For 13 crystals that contain aluminium, mean nearest-neighbour distance and band gap were calculated with PBEsol+D3, using SIESTA. The table gives the results.

| crystal | mean nearest-neighbour distance (Å) | band gap (eV) |
|---|---|---|
| Al2BiSb (R3m) | 2.6893 | 0.497 |
| AlInHgTe4 (I-4) | 2.6842 | 0.984 |
| AlInBiAs (Pmm2) | 2.6097 | 0.000 |
| Al2BiAs (P3m1) | 2.5402 | 0.000 |
| Al5InP6 (P31m) | 2.3795 | 1.753 |
| AlP (wurtzite) | 2.3668 | 1.832 |
| GaAlP2 (P3m1) | 2.3619 | 1.395 |
| InAlN2 (P-4m2) | 1.9739 | 1.277 |
| InAlN2 (R3m) | 1.9504 | 0.931 |
| Al5InN6 (P31m) | 1.9063 | 3.200 |
| GaAlN2 (P-4m2) | 1.9050 | 2.973 |
| AlN (zinc blende) | 1.8918 | 3.181 |
| Al2O3 (R3m) | 1.8630 | 4.165 |

As a rule, where the band gap is larger, the mean nearest-neighbour distance is smaller. Against the trend, Al5InP6 has a larger band gap than InAlN2 (R3m), 1.753 eV against 0.931 eV, and a mean nearest-neighbour distance that is larger, 2.3795 Å against 1.9504 Å.